Computed maximum shift of a host atom and defect formation energy of selected point defects in crystals that contain silicon

For 16 point defects in crystals that contain silicon, we calculated the maximum shift of a host atom and defect formation energy with r2SCAN, using the unnamed plane-wave code, and collect the results in the following table.

| crystal | crystal structure | defect | max. shift of a host atom (Å) | defect formation energy (eV) |
|---|---|---|---|---|
| Si4GeC3 | Amm2 | Ge interstitial, cell of 49 atoms | 1.278 | 4.9 |
| TaWSi4 | C2/m | Si-on-W antisite, cell of 36 atoms | 0.085 | 4.2 |
| NiPdSi | P-62m | Si vacancy (next to 6 Ni and 3 Pd), cell of 26 atoms | 0.048 | 3.5 |
| SiGe3O8 | C2/m | Ge-on-Si antisite, cell of 48 atoms | 0.082 | 3.1 |
| CoNiSi4 | P4/mmm | Ni vacancy, cell of 23 atoms | 0.051 | 2.9 |
| Si2Te | – | Si vacancy (next to 4 Si), sheet, cell of 23 atoms | 1.157 | 2.6 |
| TiPd5Si | P4/mmm | Pd-on-Ti antisite, cell of 28 atoms | 0.053 | 2.1 |
| Ti8Si5Ge3 | P2/m | Si vacancy (site 4 of 4), cell of 31 atoms | 0.136 | 2.0 |
| NbWSi2C4 | P3m1 | W vacancy, cell of 31 atoms | 0.146 | 2.0 |
| Si8Ge5Sn | R3m | H interstitial, cell of 43 atoms | 0.359 | 1.4 |
| Tl2HgSiTe4 | I-42m | H interstitial, cell of 33 atoms | 0.948 | 0.9 |
| ThTc2Si2 | I4/mmm | Si-on-Tc antisite, +1.6% biaxial strain in the (001) plane, cell of 25 atoms | 0.144 | 0.8 |
| Si2Ge3Sn | P3m1 | Sn-on-Ge antisite (site 1 of 6), cell of 48 atoms | 0.144 | 0.2 |
| SiGeSn | P3m1 | Ge-on-Si antisite (next to 3 Ge and 1 Sn), cell of 24 atoms | 0.039 | -0.2 |
| Nb10Si6C | P-31m | C interstitial, cell of 35 atoms | 0.130 | -0.4 |
| Si4GeC | P3m1 | O interstitial, cell of 25 atoms | 0.431 | -3.0 |

The maximum shift of a host atom is largest for the Ge interstitial in Si4GeC3 (1.278 Å) and smallest for the Ge-on-Si antisite in SiGeSn (0.039 Å). In this table, the defect formation energy and the maximum shift of a host atom show no clear relation to each other. The energies listed are for neutral defects, where atoms are exchanged with the pure elements.